We calculated elastic constant C11 and mean nearest-neighbour distance for 11 crystals of space group P-6m2 that contain selenium with MACE-MPA-0 in MACE, and the results are collected in the table below.

| crystal | C11 (GPa) | mean nearest-neighbour distance (Å) |
|---|---|---|
| Ba3Te2Se | 51.34 | 3.4617 |
| Ba2Zr2Te3Se3 | 56.86 | 2.9860 |
| GaInBi2Se6 | 57.21 | 2.7089 |
| Zn2TeSe | 73.60 | 2.7544 |
| La2Se2S | 80.81 | 2.9202 |
| In2Se2S | 83.42 | 2.6709 |
| Y2Se2S | 88.47 | 2.7904 |
| Sc2Se2S | 96.45 | 2.6326 |
| Fe2SbSe | 112.83 | 2.5150 |
| Ni4Te3Se | 144.57 | 2.6243 |
| Co2SeS | 148.57 | 2.3917 |

The highest elastic constant C11 in the table belongs to Co2SeS, at 148.57 GPa, and the lowest to Ba3Te2Se, at 51.34 GPa. In most cases a larger mean nearest-neighbour distance goes along with a lower elastic constant C11. Compare La2Se2S with GaInBi2Se6: La2Se2S has the larger mean nearest-neighbour distance, 2.9202 Å against 2.7089 Å, and still its elastic constant C11 is higher, 80.81 GPa against 57.21 GPa. Close mean nearest-neighbour distance values do not guarantee close elastic constant C11 values. Sc2Se2S and Ni4Te3Se sit at 2.6326 Å and 2.6243 Å for mean nearest-neighbour distance, but at 96.45 GPa and 144.57 GPa for elastic constant C11. Moving down the group along Sc2Se2S 96.45 GPa, Y2Se2S 88.47 GPa, La2Se2S 80.81 GPa, each step gives a smaller value for the elastic constant C11.